Using VASP at the r2SCAN level, we calculated the maximum atomic spin moment and band gap on the k-point mesh of 8 crystals that contain iron. The results are tabulated below. All structures were first relaxed with PBE+U and then used unchanged in the calculations. Gaps under 0.1 eV are given as zero. The mean atomic mass column is taken from the formula rather than from the calculations.

| crystal | structure | max. spin moment of an atom (μB) | mean atomic mass (u) | gap on the k-point mesh (eV) |
|---|---|---|---|---|
| Rb2ZnFe2O4 | C2/c | 3.48 | 45.78 | 0.0 |
| Fe3Sb4O6F6 | I-43m | 3.72 | 45.50 | 0.0 |
| Li3CdFe4O8 | C2/m | 4.08 | 30.29 | 0.0 |
| Fe4O3F5 | Cmcm | 4.10 | 30.53 | 0.0 |
| Ca2FeCoO5 | Cc | 3.90 | 30.55 | 0.7 |
| FeCo2F9 | P1 | 4.22 | 28.72 | 1.1 |
| Na4InFe3O8 | C2/m | 4.12 | 31.39 | 1.3 |
| VFeO4 | Cmcm | 4.12 | 28.46 | 1.7 |

Sorting the table by mean atomic mass shows the maximum atomic spin moment generally decreasing, with some exceptions. For Na4InFe3O8 and Li3CdFe4O8 the pattern is reversed: Na4InFe3O8 has the higher mean atomic mass (31.39 u vs 30.29 u) but the larger maximum atomic spin moment (4.12 μB vs 4.08 μB). FeCo2F9 tops the table for maximum atomic spin moment with 4.22 μB, while Rb2ZnFe2O4 comes last with 3.48 μB.